Crystals of two elements: calculated transverse speed of sound, mean nearest-neighbour distance and formation energy

We calculated the transverse speed of sound, mean nearest-neighbour distance and formation energy of 11 crystals of two elements at the PBEsol level with SIESTA 5.4.2. The values are listed in the table below. The mean atomic mass listed in the table is not a calculated quantity but follows directly from the chemical formula.

| crystal | structure | transverse speed of sound (km/s) | mean atomic mass (u) | mean nearest-neighbour distance (Å) | formation energy (eV/atom) |
|---|---|---|---|---|---|
| BaPb2 | CdI2 type | 1.4 | 183.9 | 3.231 | −0.551 |
| PdTe | NiAs type | 1.6 | 117.0 | 2.795 | −0.350 |
| In2Pd | antifluorite | 1.8 | 112.0 | 2.766 | −0.388 |
| AuPd3 | Cu3Au type | 1.9 | 129.1 | 2.776 | −0.039 |
| LiPt7 | Fm-3m | 2.3 | 171.6 | 2.738 | −0.241 |
| ZnS | wurtzite | 2.8 | 48.7 | 2.313 | −0.904 |
| TaN | rock salt | 2.8 | 97.5 | 2.192 | −1.276 |
| HfSe | NiAs type | 2.9 | 128.7 | 2.714 | −1.183 |
| NbAs | I4_1md | 3.3 | 83.9 | 2.616 | −0.714 |
| TaP | WC type | 3.4 | 106.0 | 2.519 | −1.026 |
| LiMg | CsCl type | 3.8 | 15.6 | 2.954 | −0.069 |

Across the table, the transverse speed of sound is highest for LiMg (3.8 km/s) and lowest for BaPb2 (1.4 km/s). The transverse speed of sound and the mean atomic mass are inversely correlated in this set: a higher transverse speed of sound is mostly accompanied by a lower mean atomic mass. LiPt7 and PdTe provide a counterexample. The transverse speed of sound of LiPt7 is higher (2.3 km/s against 1.6 km/s), but the mean atomic mass of LiPt7 is higher (171.6 u against 117.0 u). Taking the 3 entries that contain palladium separately, we obtain a mean transverse speed of sound of 1.8 km/s, against 2.8 km/s for the rest of the table.